Summary of band gap and effective electron mass for crystals that contain aluminium

Listed are 11 crystals that contain aluminium with their band gap and effective electron mass, as calculated by AM05 in SIESTA. All calculations were performed on structures relaxed with r2SCAN. Mean atomic masses were determined from the formulae and are not outputs of the calculations. Band gaps calculated with AM05 are usually smaller than measured ones. It should be kept in mind that some of these crystals are known only from calculations. Whether all of them can be made is not shown here.

```
crystal      structure  mean atomic mass (u)  band gap (eV)  electron mass (mₑ)
AlInO3            Imma                 37.96            1.8               0.284
ZnAl3GaCdO8        R3m                 32.60            3.0               0.296
GaAlP2          Pmc2_1                 39.66            1.4               0.309
Al4GaAsP4          R3m                 37.65            1.4               0.329
LaTiAlPbO6      P4/nmm                 51.70            1.6               0.586
NbAlSn2O6         Amm2                 45.33            1.4               0.840
AlGaIn3P5         Imm2                 59.60            1.2               0.116
AlB2N3          Cmc2_1                 15.10            4.3               0.883
AlGaB2N4           R3m                 21.79            2.6               0.412
AlGa4P5            R3m                 46.07            1.6               0.348
LaYAl2O6         I-42m                 37.78            3.6               0.607
```

Crystals with a higher mean atomic mass tend to have a smaller band gap, though not without exceptions. The tendency does not hold for LaTiAlPbO6 compared with GaAlP2. With mean atomic mass values of 51.70 u and 39.66 u, their band gaps are 1.6 eV and 1.4 eV, so the band gap of LaTiAlPbO6 is larger. Another exception is given by AlGa4P5 and Al4GaAsP4. Although AlGa4P5 has a higher mean atomic mass than Al4GaAsP4, 46.07 u versus 37.65 u, a band gap of 1.6 eV is computed for it, which is larger than the 1.4 eV of Al4GaAsP4. Among the 4 crystals that contain phosphorus, the band gap averages 1.4 eV, against 2.6 eV among the others. Values of the band gap range from 1.2 eV for AlGaIn3P5 to 4.3 eV for AlB2N3. AlInO3 and LaYAl2O6 have nearly the same mean atomic mass (37.96 u and 37.78 u) but clearly different values of the band gap (1.8 eV and 3.6 eV).